The table lists the surface energy and mean nearest-neighbour distance of 10 films that contain boron, calculated with PET-OMat-S in UPET.

| crystal | crystal structure | film | surface energy (J/m²) | mean nearest-neighbour distance (Å) |
|---|---|---|---|---|
| CrB(001) | Cmcm | 8.7 Å | 3.883 | 1.9445 |
| ThB12(001) | Fm-3m | 3.8 Å | 2.887 | 1.7502 |
| TaB2(11-20) | P6/mmm | 4.6 Å | 2.715 | 1.9712 |
| LuNi2B2C(100) | I4/mmm | 5.1 Å | 2.136 | 1.8188 |
| Be2B(110) | antifluorite | 9.7 Å | 1.929 | 1.9474 |
| MgBC(11-20) | P-6m2 | 7.1 Å | 1.404 | 1.8597 |
| AlB2P3(11-20) | P3m1 | 5.1 Å | 1.002 | 2.0052 |
| Al2B3P5(010) | Cm | 6.8 Å | 0.996 | 2.0321 |
| AlBP2(010) | Cm | 8.3 Å | 0.644 | 2.0244 |
| InB3Sb2P2(11-20) | R3m | 9.3 Å | 0.581 | 2.1244 |

The largest mean nearest-neighbour distance in the table belongs to InB3Sb2P2(11-20) (2.1244 Å), the smallest to ThB12(001) (1.7502 Å). In this table, the mean nearest-neighbour distance tends to fall as the surface energy rises. TaB2(11-20) has a higher surface energy than MgBC(11-20) (2.715 J/m² against 1.404 J/m²), yet its mean nearest-neighbour distance is larger: 1.9712 Å against 1.8597 Å.